## Crystals that contain aluminium and their Debye temperature and shear modulus

The table lists the Debye temperature and shear modulus of 10 crystals that contain aluminium. We calculate all values with HSE06 in the unnamed plane-wave code.

| crystal | elastic Debye temperature (K) | shear modulus (GPa) |
|---|---|---|
| Y3AlO (Pm-3m) | 395 | 53.42 |
| HfZn3Al2Ga (C2/m) | 363 | 54.50 |
| TaNbAl10Pt4 (Cmmm) | 371 | 69.20 |
| TiAl10W (P312) | 546 | 76.02 |
| NbAl5Ni2 (I4/mmm) | 594 | 97.05 |
| Hf2AlN (R-3m) | 405 | 99.03 |
| Al10WMo (P312) | 617 | 108.86 |
| Ta2Al3Ir (P6_3/mmc) | 429 | 119.14 |
| Al2Ru (Fddd) | 606 | 121.20 |
| Al4GaCo5 (P4/mmm) | 669 | 145.15 |

The Debye temperature and the shear modulus mostly rise together: a higher Debye temperature usually comes with a higher shear modulus. TiAl10W does not follow this trend. Its Debye temperature is higher than that of Hf2AlN (546 K against 405 K), but its shear modulus is lower (76.02 GPa against 99.03 GPa). The shear modulus ranges from 53.42 GPa for Y3AlO up to 145.15 GPa for Al4GaCo5.